**Mean nearest-neighbour distance and density across crystals that contain platinum**

We calculate the mean nearest-neighbour distance and density of 13 crystals that contain platinum with PET-MAD-S 1.6, using UPET 0.3.1, and collect the results below. We take the mean atomic mass from the formula. It is not a calculation result.

| crystal | structure | mean nearest-neighbour distance (Å) | density (g/cm³) | mean atomic mass (u) |
|---|---|---|---|---|
| Ti3PtS8 | R-3m | 2.41 | 4.2 | 50 |
| Sr2LiPt | R3m | 2.89 | 4.8 | 94 |
| Ni2PdPtSi4 | Pm | 2.34 | 8.2 | 66 |
| ZrPtGe | P-43m | 2.70 | 9.6 | 120 |
| LiGa2Pt | Heusler | 2.64 | 10.0 | 85 |
| Ga3Pt2Sn | R3m | 2.58 | 10.6 | 120 |
| ZnInCdPt | P4mm | 2.78 | 11.3 | 122 |
| PtAs | NiAs type | 2.62 | 12.6 | 135 |
| Mn3Pt2Mo3 | P-6m2 | 2.58 | 12.7 | 105 |
| PtWMo2 | Amm2 | 2.70 | 15.2 | 143 |
| InPt5P | P4/mmm | 2.55 | 16.8 | 160 |
| GaPt3 | Cu3Au type | 2.76 | 18.2 | 164 |
| Pt3Rh | Cu3Au type | 2.77 | 19.1 | 172 |

The density ranges from 4.2 g/cm³ for Ti3PtS8 up to 19.1 g/cm³ for Pt3Rh. A higher density usually goes with a higher mean atomic mass in this set. One exception is Mn3Pt2Mo3 compared with ZnInCdPt. Its density is higher (12.7 g/cm³ against 11.3 g/cm³), while its mean atomic mass is lower (105 u against 122 u). The larger volume per atom of ZnInCdPt explains why it is less dense than Mn3Pt2Mo3 despite its heavier atoms. Each atom of ZnInCdPt occupies 17.91 Å³, compared with 13.82 Å³ in Mn3Pt2Mo3, and density is mean atomic mass divided by volume per atom.